# Computed densities of states near the Fermi level for a set of crystals of four elements

Calculated values of densities of states near the Fermi level are reported here for 7 crystals of four elements. They were obtained with VASP 6.6.1 at the SCAN level. The atomic positions and cell parameters used were those obtained from a previous PBEsol relaxation. The mean atomic mass requires no calculation, being determined by the composition of each crystal.

```
crystal      structure  mean atomic mass (u)  DOS within 0.2 eV of the Fermi level (states/eV per atom)
CoPt3Si2Ge2         Pm                   106                                                      0.271
AlCuAgPt          Pmmm                    98                                                      0.339
Al4CoNi2Cu        Pmmm                    43                                                      0.456
CaLa2HfZn4        R-3m                    95                                                      0.927
Ba2TiNbO6       P4/mmm                    51                                                      0.204
HfTi2TaSi4        Pmmm                    71                                                      0.501
Al2Co2CuPt       P-4m2                    72                                                      0.540
```

The density of states near the Fermi level and the mean atomic mass do not appear to be correlated in any obvious way for these crystals. The density of states near the Fermi level ranges from 0.204 states/eV per atom for Ba2TiNbO6 to 0.927 states/eV per atom for CaLa2HfZn4.